# Band gap, mean nearest-neighbour distance and density of crystals that contain zinc

The table below lists the band gap, mean nearest-neighbour distance and density of 13 crystals that contain zinc, calculated with PBEsol in VASP. Unlike the other columns, the mean atomic mass is not computed but simply read off from the formula.

| crystal | structure | mean atomic mass (u) | band gap (eV) | mean nearest-neighbour distance (Å) | density (g/cm³) |
|---|---|---|---|---|---|
| ZnAgPO4 | I-4 | 38 | 1.50 | 1.7210 | 4.719 |
| Zn2Al2GaInO8 | C2/m | 36 | 2.46 | 1.9555 | 5.610 |
| CaZn3O4 | Amm2 | 38 | 1.19 | 1.9823 | 4.579 |
| MgHfZnSnO6 | R3 | 48 | 3.07 | 2.0141 | 7.085 |
| Li2Zn2PN | R3m | 32 | 0.00 | 2.1732 | 4.235 |
| MgZn2Se2S | Imm2 | 58 | 1.69 | 2.4137 | 4.252 |
| MgZnPI | P3m1 | 62 | 0.77 | 2.4414 | 3.698 |
| Li4MgZn3As4 | P-43m | 46 | 0.84 | 2.5615 | 4.311 |
| ZnSnS2 | Pmmm | 62 | 0.00 | 2.5919 | 5.229 |
| Zn3Hg3Te5S | P3m1 | 122 | 0.00 | 2.6351 | 6.841 |
| Mg3Zn2Se5 | Immm | 60 | 0.43 | 2.6572 | 5.096 |
| Zn3Al6In | P1 | 47 | 0.00 | 2.7555 | 4.711 |
| Zn2In3CdPt2 | I4mm | 122 | 0.00 | 2.7835 | 11.335 |

Take Zn2Al2GaInO8 and CaZn3O4: their mean nearest-neighbour distance hardly differs (1.9555 Å versus 1.9823 Å), yet their band gap is 2.46 eV and 1.19 eV. In general, where the mean nearest-neighbour distance is larger, the band gap is smaller, with some exceptions. MgHfZnSnO6 and ZnAgPO4 go against this: MgHfZnSnO6 has a mean nearest-neighbour distance of 2.0141 Å and ZnAgPO4 one of 1.7210 Å, but the band gap is 3.07 eV for MgHfZnSnO6 and 1.50 eV for ZnAgPO4, so that of MgHfZnSnO6 is larger. For the 4 crystals that contain oxygen, the mean band gap is 2.05 eV, while the other crystals average 0.41 eV.